### Computed density of states near the Fermi level and outward shift of the neighbours in a set of hafnium vacancies in crystals that contain carbon

The following values of density of states near the Fermi level and outward shift of the neighbours were obtained by calculation for 19 hafnium vacancies in crystals that contain carbon. All calculations used PBE as implemented in VASP 6.6.1.

```
crystal     crystal structure                                                                                        defect  DOS within 0.4 eV of the Fermi level (states/eV per atom)  mean outward shift of neighbours (Å)
HfTa2NbC4                Cmmm                                                                  Hf vacancy, cell of 31 atoms                                                      0.282                                  0.02
HfTaC2                  P-6m2                                                                  Hf vacancy, cell of 31 atoms                                                      0.276                                  0.03
HfTa2C3                 P-3m1                                                                  Hf vacancy, cell of 23 atoms                                                      0.260                                  0.06
Hf2TaC3                I4/mmm                                                                  Hf vacancy, cell of 29 atoms                                                      0.247                                  0.07
Hf3TiC4                  Cmmm                                                    Hf vacancy (site 1 of 2), cell of 31 atoms                                                      0.276                                  0.07
Hf5CN4                   R-3m                                                    Hf vacancy (site 3 of 3), cell of 29 atoms                                                      0.241                                  0.07
Hf2CN                  P4/mmm                                            Hf vacancy (next to 4 C and 2 N), cell of 31 atoms                                                      0.209                                  0.08
HfTaAlC                 P-3m1                                                                  Hf vacancy, cell of 31 atoms                                                      0.457                                  0.08
HfNbAlC                 P-3m1                                                                  Hf vacancy, cell of 31 atoms                                                      0.494                                  0.09
Hf2Ta3C5                 R-3m                                                                  Hf vacancy, cell of 29 atoms                                                      0.292                                  0.09
HfC                 rock salt                                                                  Hf vacancy, cell of 31 atoms                                                      0.252                                  0.10
Hf3CN2                  P-3m1  Hf vacancy (next to 3 C and 3 N), +0.8% biaxial strain in the (0001) plane, cell of 23 atoms                                                      0.164                                  0.10
Hf4C3N                  Pm-3m                                            Hf vacancy (next to 4 C and 2 N), cell of 31 atoms                                                      0.183                                  0.10
ZrHfC2                 P4/mmm                                                                  Hf vacancy, cell of 31 atoms                                                      0.266                                  0.11
Zr3Hf3CN5                  Cm                                                    Hf vacancy (site 1 of 3), cell of 35 atoms                                                      0.284                                  0.12
ZrHf4C5                  R-3m                                                    Hf vacancy (site 1 of 2), cell of 29 atoms                                                      0.324                                  0.12
Zr2Hf3C2N3                 Cm                                                    Hf vacancy (site 3 of 3), cell of 29 atoms                                                      0.203                                  0.13
ZrHfCN                    R3m                                                                  Hf vacancy, cell of 27 atoms                                                      0.173                                  0.14
Hf6AlSiC4               P-6m2                                                    Hf vacancy (site 1 of 3), cell of 35 atoms                                                      0.276                                  0.15
```

A plot of the outward shift of the neighbours against the density of states near the Fermi level for these crystals would show no clear trend. A mean density of states near the Fermi level of 0.409 states/eV per atom is found for the 3 crystals that contain aluminium, and one of 0.246 states/eV per atom for the others.

The density of states near the Fermi level ranges from 0.164 states/eV per atom for the Hf vacancy in Hf3CN2 to 0.494 states/eV per atom for the Hf vacancy in HfNbAlC. A nearly equal density of states near the Fermi level (0.282 states/eV per atom for the Hf vacancy in HfTa2NbC4, 0.284 states/eV per atom for the Hf vacancy in Zr3Hf3CN5) does not bring an equal outward shift of the neighbours here: the values are 0.02 Å and 0.12 Å.